## Calculated defect formation energy and gap between filled and empty levels of point defects in crystals that contain cadmium

The table below lists 10 point defects in crystals that contain cadmium with their defect formation energy and gap between filled and empty levels, all calculated with PBEsol in VASP.

\begin{tabular}{lrrrr}
\hline
crystal & crystal structure & defect & defect formation energy (eV) & gap between filled and empty levels (eV) \\
\hline
Cd4TeSeS2 & R3m & Se-on-S antisite (site 2 of 2), cell of 32 atoms & 0.07 & 0.000 \\
HgCdTe2 & Cm & Cd vacancy (site 1 of 3), cell of 35 atoms & 2.06 & 0.000 \\
Cd2HgS3 & P3m1 & S vacancy (site 2 of 6), cell of 35 atoms & 1.62 & 0.879 \\
CdHgSnS4 & I-4 & Cd-on-Hg antisite, cell of 35 atoms & -0.86 & 1.008 \\
ZnCdSe2 & P-4m2 & Zn-on-Cd antisite, cell of 32 atoms & -0.19 & 0.729 \\
AlInCdO4 & R3m & In-on-Al antisite, cell of 28 atoms & 3.73 & 0.976 \\
CdPbTe2 & Cm & Cd-on-Te antisite (site 1 of 6), cell of 24 atoms & 1.50 & 0.000 \\
Cd2AsI & R3m & Cd-on-As antisite, cell of 28 atoms & 1.63 & 0.000 \\
CdNiO2 & R-3m & O interstitial, cell of 33 atoms & 1.50 & 0.000 \\
ZnCd2Te3 & I-4m2 & Te-on-Zn antisite, cell of 30 atoms & 2.08 & 0.837 \\
\hline
\end{tabular}

The Cd-on-Hg antisite in CdHgSnS4 sits at the low end with a defect formation energy of -0.86 eV, and the In-on-Al antisite in AlInCdO4 at the high end with 3.73 eV. There is no clear trend between the defect formation energy and the gap between filled and empty levels here. The S vacancy in Cd2HgS3 and the Cd-on-As antisite in Cd2AsI have nearly the same defect formation energy (1.62 eV and 1.63 eV), but clearly different gaps between filled and empty levels: 0.879 eV and 0.000 eV. The mean defect formation energy is 0.28 eV among the 3 crystals that contain sulfur and 1.76 eV among the others.

Only neutral defects are considered, with the pure elements as the source and sink of atoms.